# Computed distance to the site's neighbours, maximum gap near the Fermi level and change in volume per atom for point defects in crystals that contain hafnium

Using VASP and PBEsol, we obtained the distance to the site's neighbours, maximum gap near the Fermi level and change in volume per atom of 14 point defects in crystals that contain hafnium, listed in the table that follows.

```
crystal     crystal structure                      defect  mean distance to neighbours (Å)  max. gap near the Fermi level (eV)  change in volume (%)
Sr2ZrHfO6                I4/m  Ca-doped, cell of 30 atoms                            2.669                               3.903                  -0.9
Ba2SrHf3O9               Cmmm                     11.1% F                            2.074                               3.536                   1.0
ZrHf2TiO8               P-42m   Y-doped, cell of 24 atoms                            2.325                               3.405                   3.3
ZrHf3O8                  Amm2  Nb-doped, cell of 24 atoms                            2.002                               3.399                  -0.5
Hf3TiO8                 I-42m  La-doped, cell of 24 atoms                            2.350                               3.254                   5.9
HfTiO4                 Pmn2_1  Cl-doped, cell of 24 atoms                            2.673                               3.001                  -1.9
HfTi3O8                    P2  Nb-doped, cell of 24 atoms                            2.009                               2.868                   1.7
ZrHfO4                   Cmmm  Ti-doped, cell of 24 atoms                            1.989                               2.763                  -2.4
HfO2                   Pca2_1                     12.5% N                            2.147                               2.657                   1.4
Ba2HfTiO6               Fm-3m   K-doped, cell of 40 atoms                            2.901                               2.455                  -0.3
Ba3Hf2SnO9             P4/mmm                     5.56% N                            2.105                               2.066                   0.7
ZrHfTiGeO8                 Pm                     6.25% N                            2.048                               1.046                   0.8
Hf4S7O                     P1                    14.3% Cl                            2.631                               0.995                   0.1
HfSiC2                   P3m1  Nb-doped, cell of 48 atoms                            2.038                               0.507                  -0.5
```

The maximum gap near the Fermi level ranges from 0.507 eV for Nb-doped HfSiC2 to 3.903 eV for Ca-doped Sr2ZrHfO6. The maximum gap near the Fermi level and the change in volume per atom do not appear to be related in any systematic way here.